Crystals of space group Cmmm and their minimum direct gaps

Calculations with PBE in FLEUR MaX-R8.1 gave the minimum direct gaps of 14 crystals of space group Cmmm. The table shows the results. The geometries come from an earlier relaxation with PBEsol. The column for mean atomic mass does not come from the calculations. It is taken from the formula.

```
crystal,mean atomic mass (u),minimum direct gap (eV)
SnPb3Te4,156,0.3
AlAuF4,50,0.8
Na3BiO4,43,1.0
Ti3SiO8,25,1.6
GeTeO4,44,1.7
SnTeO4,52,1.8
SiGe2SnO8,35,1.8
ZrSnO4,46,2.2
SiGe3O8,31,2.3
Ag6ICl5,79,2.4
Ti2SnPb3O9,65,2.4
YNbO4,41,2.5
Ca3CdO4,37,3.0
Cs2Ba2BrCl5,80,4.6
```

Of all crystals here, Cs2Ba2BrCl5 has the largest minimum direct gap, with 4.6 eV. At the other end is SnPb3Te4, with 0.3 eV. We find no clear link between the minimum direct gap and the mean atomic mass here. The 3 crystals that contain tellurium have a mean minimum direct gap of 1.3 eV. The others have a mean of 2.2 eV.